### Calculated maximum gap near the Fermi level and maximum atomic spin moment of point defects in crystals that contain germanium

This table contains 6 point defects in crystals that contain germanium. For each, the maximum gap near the Fermi level and maximum atomic spin moment were calculated with SCAN in GPAW. The structures used here come from a prior relaxation with PBEsol.

| crystal | crystal structure | defect | max. gap near the Fermi level (eV) | max. spin moment of an atom (μB) |
|---|---|---|---|---|
| MnGeO3 | R-3 | Bi-doped, cell of 40 atoms | 1.279 | 4.392 |
| ZnCdGe2O6 | R3 | Ge vacancy (site 2 of 2), cell of 39 atoms | 1.520 | 0.377 |
| Zr2TiGeO8 | Cm | 12.5% N | 1.976 | 0.286 |
| Si3Ge3N8 | P-6 | 12.5% C | 1.632 | 0.254 |
| Si2GeN4 | Pm | 12.5% C | 1.958 | 0.246 |
| Si5GeN8 | Pm | 20% Al | 4.069 | 0.121 |

Across the table, the maximum gap near the Fermi level mostly decreases as the maximum atomic spin moment increases. Zr2TiGeO8 with 12.5% N and Si3Ge3N8 with 12.5% C depart from this tendency. The maximum atomic spin moment of Zr2TiGeO8 with 12.5% N is larger (0.286 μB against 0.254 μB), but its maximum gap near the Fermi level is larger (1.976 eV against 1.632 eV).